Here we look at 8 crystals of space group Pm-3m. Their lattice parameter a, Debye temperature and bulk modulus were calculated with HSE06 in the unnamed plane-wave code and are given in the table.

```
crystal    a (Å)  elastic Debye temperature (K)  bulk modulus (GPa)
Ta3NbB4   4.5795                          541.2                 265
Y3GaO     4.6847                          362.2                  89
Y3AlO     4.7130                          395.4                  88
Y3InO     4.7661                          336.6                  86
Cd3PbS4   5.5933                          273.8                  70
Cd3PbSe4  5.8165                          228.9                  61
CdPb3S4   5.8568                          238.9                  59
CdPb3Se4  6.0643                          208.2                  53
```

The Debye temperature and the bulk modulus mostly rise together here. The tendency does not hold everywhere. Compare Y3AlO and Y3GaO: the Debye temperature is 395.4 K for Y3AlO and 362.2 K for Y3GaO, while the bulk modulus is 88 GPa for Y3AlO and 89 GPa for Y3GaO, so the bulk modulus of Y3AlO is lower. Averaged over the 4 crystals that contain lead, the Debye temperature is 237.4 K. For the rest it is 408.9 K. The Debye temperature spans from 208.2 K for CdPb3Se4 to 541.2 K for Ta3NbB4. Replacing one element by heavier members of its group, Y3AlO 395.4 K, Y3GaO 362.2 K, Y3InO 336.6 K, lowers the Debye temperature each time.